**Films with (010) faces compared by mean nearest-neighbour distance, electron affinity and surface energy**

For 11 films with (010) faces, the mean nearest-neighbour distance, electron affinity and surface energy listed here come from calculations with r2SCAN, carried out in VASP 6.6.1.

| crystal | crystal structure | film | mean nearest-neighbour distance (Å) | electron affinity (eV) | surface energy (J/m²) |
|---|---|---|---|---|---|
| KSb2(010) | C2/m | 6.3 Å | 3.022 | 2.318 | 0.3 |
| CaF2(010) | Pmc2_1 | 4.2 Å | 2.193 | 2.414 | 0.7 |
| Sr2PdO3(010) | Immm | 4.0 Å | 2.140 | 2.481 | 1.1 |
| GeSnN2(010) | Ima2 | 7.7 Å | 1.904 | 3.346 | 1.2 |
| Rb2Pd3Se4(010) | Fddd | 5.5 Å | 2.622 | 3.402 | 0.7 |
| AlGaInP3(010) | Cm | 3.9 Å | 2.321 | 3.581 | 0.7 |
| BaNiF4(010) | Cmc2_1 | 7.2 Å | 2.088 | 4.106 | 0.4 |
| NaNO2(010) | Imm2 | 13.6 Å | 1.540 | 4.344 | 0.4 |
| HfMoO5(010) | Cm | 7.7 Å | 1.853 | 4.911 | 0.4 |
| Si6GeC(010) | Cm | 7.3 Å | 2.102 | 4.987 | 1.3 |
| SnSiO4(010) | Cmmm | 16.1 Å | 1.841 | 5.258 | 1.5 |

The electron affinity spans a range from 2.318 eV for KSb2(010) up to 5.258 eV for SnSiO4(010). As a rule, crystals with a larger mean nearest-neighbour distance here have a smaller electron affinity, though the pattern is not without exceptions. The comparison between Rb2Pd3Se4(010) and CaF2(010) breaks the pattern. The mean nearest-neighbour distance is 2.622 Å for Rb2Pd3Se4(010) and 2.193 Å for CaF2(010), but the electron affinity of Rb2Pd3Se4(010), 3.402 eV, is larger than the 2.414 eV found for CaF2(010). A near tie in mean nearest-neighbour distance (2.140 Å for Sr2PdO3(010), 2.102 Å for Si6GeC(010)) does not carry over to the electron affinity, which is 2.481 eV for Sr2PdO3(010) and 4.987 eV for Si6GeC(010).